### Calculated Debye temperature, elastic constant C44 and Young's modulus of crystals that contain lanthanum

Calculations with PBEsol in Quantum ESPRESSO 7.5 gave the Debye temperature, elastic constant C44 and Young's modulus of 9 crystals that contain lanthanum. These values are collected in the table.

```
crystal,structure,elastic Debye temperature (K),C44 (GPa),Young's modulus (GPa)
La3AlN,Pm-3m,309.95,40,112.8
LaNbSiGeO8,I-4m2,461.36,33,142.6
LaIr2,cubic Laves,273.44,87,195.4
LaNi2Si2,I4/mmm,410.14,72,162.8
LaGaO3,cubic perovskite,566.68,113,279.1
LaAlO3,cubic perovskite,688.14,159,343.8
LaCuO3,cubic perovskite,524.46,83,240.0
La3InN,Pm-3m,284.60,41,112.6
KLaTi2O6,Fm-3m,678.99,108,285.9
```

In most pairs of crystals, the one with the higher Young's modulus also has the higher elastic constant C44. LaNbSiGeO8 is an exception. Its Young's modulus is higher than that of La3InN, 142.6 GPa against 112.6 GPa. Yet its elastic constant C44 is lower, 33 GPa against 41 GPa.